This table gives Debye temperature, Young's modulus and Poisson's ratio for 15 crystals that contain silver. None of these values are measured. They come from PET-MAD-S 1.6 calculations carried out in UPET 0.3.1.

| crystal | structure | elastic Debye temperature (K) | Young's modulus (GPa) | Poisson's ratio |
|---|---|---|---|---|
| LuAgSb4O12 | P-1 | 385 | 129 | 0.29 |
| Ga2InAg3C3 | P-62m | 350 | 129 | 0.30 |
| AgW3 | P2/m | 323 | 266 | 0.31 |
| SrAgSi3 | I4mm | 317 | 82 | 0.31 |
| Li2Al3Ag3 | Pmmm | 302 | 75 | 0.32 |
| LuYAgOs | F-43m | 213 | 92 | 0.34 |
| NaAgIBr | R3m | 151 | 25 | 0.34 |
| Th2Ag | I4/mcm | 163 | 67 | 0.35 |
| Mg2GaAgS4 | I-42m | 295 | 55 | 0.35 |
| LiAgPdH2 | Cmcm | 266 | 57 | 0.35 |
| GaAg9Sn2 | P-3m1 | 159 | 42 | 0.40 |
| Ag2SnSeS2 | Cmc2_1 | 152 | 26 | 0.41 |
| NaAgF2 | R-3m | 202 | 30 | 0.41 |
| ZrAg | R-3m | 151 | 34 | 0.42 |
| ScInAg2S4 | P222_1 | 169 | 26 | 0.42 |

Of all the crystals listed, AgW3 has the highest Young's modulus, at 266 GPa. The lowest value belongs to NaAgIBr, at 25 GPa. Crystals with a higher Young's modulus mostly have a higher Debye temperature as well, though this is a tendency and not a strict rule. Compare ZrAg with ScInAg2S4. Although ZrAg has the higher Young's modulus (34 GPa versus 26 GPa), its Debye temperature of 151 K is lower than the 169 K of ScInAg2S4. LuYAgOs is a further exception. Its Young's modulus is higher than that of Li2Al3Ag3 (92 GPa against 75 GPa), yet its Debye temperature is lower than that of Li2Al3Ag3 (213 K against 302 K).

These results do not establish that every crystal listed can be made. Some exist only as computed structures.